# Films with (010) faces that contain sulfur: band gap, electron affinity and ionisation energy

For this table we took 10 films with (010) faces that contain sulfur and ran PBEsol calculations in VASP to get their band gap, electron affinity and ionisation energy.

| crystal | crystal structure | film | band gap (eV) | electron affinity (eV) | ionisation energy (eV) |
|---|---|---|---|---|---|
| Zn2SO(010) | Cm | 5.2 Å | 2.18 | 4.006 | 6.2 |
| GeSn4Te2S3(010) | R3m | 4.2 Å | 1.11 | 3.712 | 4.8 |
| MgCd3Se2S2(010) | Cm | 6.3 Å | 1.90 | 3.976 | 5.9 |
| Ga10Hg5Se6S4(010) | – | 9 Å, S at the surface | 0.92 | 4.188 | 5.1 |
| NaBS2(010) | P2_1/c | 8.2 Å | 2.14 | 2.994 | 5.1 |
| InBiS3(010) | P2_1/m | 3.9 Å | 2.11 | 3.803 | 5.9 |
| Zn3HgS4(010) | Cm | 5.8 Å | 2.14 | 3.918 | 6.1 |
| BiSbTe2S(010) | Pm | 14.7 Å | 0.50 | 4.376 | 4.9 |
| AgBi2S3Br(010) | P2_1/m | 8.0 Å | 0.84 | 4.325 | 5.2 |
| SrSnS3(010) | Pnma | 3.9 Å | 2.58 | 3.944 | 6.5 |

Of all the crystals, SrSnS3(010) had the highest ionisation energy, 6.5 eV, and GeSn4Te2S3(010) had the lowest ionisation energy, 4.8 eV. On the whole, band gap and ionisation energy moved together here. Where the band gap was larger, the ionisation energy was mostly higher. One exception was NaBS2(010) against MgCd3Se2S2(010). NaBS2(010) had the larger band gap (2.14 eV against 1.90 eV), yet its ionisation energy was lower, 5.1 eV against 5.9 eV.